For 13 crystals of two elements, the volume per atom and density were calculated with PBEsol using the unnamed plane-wave code and are given below.

```
crystal    structure  volume per atom (Å³)  density (g/cm³)
SiO2            Ibam                 13.09             2.54
WSe2           P-3m1                 20.80             9.09
NiO2        P6_3/mmc                 12.12             4.14
NiI2            R-3m                 28.45             6.08
GeS         GeS type                 18.49             4.70
CuI             Cmcm                 26.93             5.87
AlCu3           P4mm                 11.98             7.54
Al2Ni3        P4/mmm                 11.44             6.68
Ti2Co          Fd-3m                 14.17             6.04
ZrIr2    cubic Laves                 16.52            15.94
InP3            R-3m                 19.60             4.40
GaN             I4mm                  9.76             7.12
BaS             Pmm2                 27.17             5.18
```

Across these crystals, the density does not follow the volume per atom in any evident way. In g/cm³, density is 1.6605 times the ratio of mean atomic mass, in u, to volume per atom, in Å³. Among these crystals, the volume per atom of NiI2 is largest, at 28.45 Å³. That of GaN is smallest, at 9.76 Å³.